Using VASP 6.6.1 at the PBE level, the volume per atom, minimum direct gap and effective hole mass were worked out for 10 crystals of space group R-3m, as the table shows.

| crystal | volume per atom (Å³) | minimum direct gap (eV) | hole mass (mₑ) |
|---|---|---|---|
| CaSnS2 | 24.49 | 1.27 | 0.322 |
| LiAgF2 | 12.54 | 3.04 | 1.108 |
| BeAu4O6 | 15.23 | 0.54 | 1.286 |
| Sr4Se3S | 30.38 | 2.78 | 0.464 |
| Sr2TeO | 26.54 | 1.08 | 0.391 |
| Mg6CdS7 | 18.26 | 2.38 | 1.104 |
| Hf2Ti3O10 | 10.02 | 1.59 | 0.701 |
| Li2NbCo3O8 | 9.85 | 0.84 | 2.778 |
| LiPO2 | 9.88 | 1.51 | 1.026 |
| YTlS2 | 26.49 | 2.51 | 0.352 |

At one end of the range was Sr4Se3S, with a volume per atom of 30.38 Å³. At the other was Li2NbCo3O8, with 9.85 Å³. The effective hole mass and the volume per atom tended to move in opposite directions in this table. Not every pair followed this tendency. BeAu4O6 had the larger effective hole mass (1.286 mₑ against 1.026 mₑ for LiPO2), yet its volume per atom was larger: 15.23 Å³ against 9.88 Å³. A similar departure appeared when Sr4Se3S was set beside CaSnS2. Although the effective hole mass of Sr4Se3S was larger, at 0.464 mₑ to 0.322 mₑ, its volume per atom was larger, at 30.38 Å³ against 24.49 Å³. The 4 crystals that contain sulfur had a mean volume per atom of 24.91 Å³, the rest one of 14.01 Å³.